# Calculated band gap and volume per atom for crystals that contain fluorine

Table of band gap and volume per atom, calculated with r2SCAN+rVV10 in VASP 6.6.1, covering 12 crystals that contain fluorine.

```
crystal   structure  band gap (eV)  volume per atom (Å³)
CaF2       fluorite          7.917                  13.3
ScNbF8         Amm2          4.226                  11.6
SnPbF4       P4/nmm          3.615                  15.6
HgF2       fluorite          1.381                  14.2
Sn2OF2         C2/m          2.562                  17.9
SnPbF4       C222_1          3.446                  16.9
NaTlGeF6      F-43m          5.672                  15.2
MoH3F3          R3m          2.870                   8.2
NiSb2F12        P-1          3.186                  12.4
Cu2ClF       P4/mmm          0.148                  13.6
LiTlGeF6      F-43m          4.821                  13.9
SrF2       fluorite          7.482                  16.0
```

Of all entries, CaF2 shows the largest band gap (7.917 eV) and Cu2ClF the smallest (0.148 eV). Sorting by band gap does not put the volume per atom in any recognisable order.